Using VASP with vdW-DF-cx, we calculated the lattice parameter c, band gap and formation energy for 7 crystals of space group P3m1 that contain nitrogen. The table shows what came out.

| crystal | c (Å) | band gap (eV) | formation energy (eV/atom) |
|---|---|---|---|
| WMoN2 | 6.362 | 0.00 | -0.2696 |
| TaWN2 | 6.214 | 0.00 | -0.4995 |
| AlWN2 | 5.793 | 0.00 | -0.7461 |
| GaInN2 | 5.519 | 0.28 | -0.2589 |
| InAlN2 | 5.470 | 0.92 | -0.6873 |
| YGaN2 | 5.458 | 0.89 | -0.9669 |
| InBN2 | 5.208 | 0.77 | 0.0178 |

WMoN2 has the largest lattice parameter c here, 6.362 Å, while InBN2 has the smallest lattice parameter c, 5.208 Å. On the whole, the lattice parameter c goes down as the band gap goes up: where the band gap is larger, the lattice parameter c tends to be smaller.

Not every pair fits. InAlN2 has a band gap of 0.92 eV and InBN2 one of 0.77 eV, so the band gap of InAlN2 is larger, but the lattice parameter c of InAlN2 is larger: 5.470 Å, compared with 5.208 Å for InBN2. If we split the table, the 3 crystals that contain tungsten come to a mean lattice parameter c of 6.123 Å, compared with 5.414 Å for the others.